The table lists the mean nearest-neighbour distance, formation energy, minimum optical phonon frequency and maximum zone-centre phonon frequency without LO shift of 9 crystals that contain aluminium. All values were calculated with PBE+D3(BJ) in CP2K 2026.2.

| crystal | structure | mean nearest-neighbour distance (Å) | formation energy (eV/atom) | min. optical phonon at Γ (cm⁻¹) | max. phonon at Γ, no LO shift (cm⁻¹) |
|---|---|---|---|---|---|
| AlBSbN | R3m | 1.8491 | −0.199 | 85.1 | 802.8 |
| Al2GaInO6 | R3 | 1.9173 | −2.364 | 158.5 | 689.6 |
| LiAlS2 | R3m | 2.2210 | −1.261 | 83.6 | 571.4 |
| Al2AsP | Pmn2_1 | 2.3840 | −0.526 | 88.7 | 436.2 |
| Al2SbAs | R3m | 2.5162 | −0.228 | 58.5 | 361.8 |
| AlBiSe3 | R3c | 2.6063 | −0.516 | 49.4 | 291.6 |
| ZnAlCuBi2 | Pmmm | 2.7244 | 0.330 | −112.6 | 241.2 |
| Al3In | I4/mmm | 2.9582 | 0.169 | 127.8 | 262.6 |
| Al3Sn | I4/mmm | 2.9810 | 0.185 | 99.9 | 252.5 |

Crystals with a higher maximum zone-centre phonon frequency without LO shift mostly have a smaller mean nearest-neighbour distance. Compare Al3In with ZnAlCuBi2. Al3In has a maximum zone-centre phonon frequency without LO shift of 262.6 cm⁻¹, ZnAlCuBi2 one of 241.2 cm⁻¹. Still, Al3In has a larger mean nearest-neighbour distance, with 2.9582 Å against 2.7244 Å. The mean nearest-neighbour distance ranges from 1.8491 Å for AlBSbN to 2.9810 Å for Al3Sn. Check the phonon table for negative frequencies. Each one stands for an imaginary frequency. Their presence means that this form of the structure is not stable.